Exercise: density and volume per atom for crystals of two elements

The table holds calculated density and volume per atom for 8 crystals of two elements. The method was PBE, and the program was VASP 6.6.1. Measured volumes are usually slightly smaller than those from PBE. For this reason the calculated densities are slightly too low.

```
crystal              density (g/cm³)  volume per atom (Å³)
CdOs (CsCl type)                14.9                 16.91
Pd2Os (cubic Laves)             14.6                 15.32
FeNi2 (fluorite)                 7.3                 13.21
Bi2S3 (P-42_1m)                  6.6                 25.85
Zr3F2 (P6/mmm)                   4.7                 22.22
GaSi3 (P6_3/mmc)                 4.1                 15.69
Rb2N (F-43m)                     3.2                 31.56
K3C (Cu3Au type)                 1.6                 33.46
```

Sort the crystals by volume per atom. The density then mostly falls. So a larger volume per atom tends to mean a lower density. The trend has exceptions. One is CdOs. Its volume per atom is 16.91 Å³, above the 13.21 Å³ of FeNi2. But its density, 14.9 g/cm³, is higher than the 7.3 g/cm³ of FeNi2. Why is CdOs denser than FeNi2, although it has the larger volume per atom? Its atoms are heavier on average: 151 u against 58 u. Density is the mean atomic mass divided by the volume per atom, so this explains the result. Bi2S3 and GaSi3 give a second exception. Bi2S3 has the larger volume per atom, 25.85 Å³ against 15.69 Å³. Yet its density is higher, at 6.6 g/cm³ against 4.1 g/cm³ for GaSi3. The mean atomic mass of Bi2S3 is 103 u, and that of GaSi3 is 38 u. Density is mean atomic mass over volume per atom. The heavier atoms more than make up for the larger volume per atom, so Bi2S3 is the denser of the two. The volume per atom ranges from 13.21 Å³ for FeNi2 to 33.46 Å³ for K3C.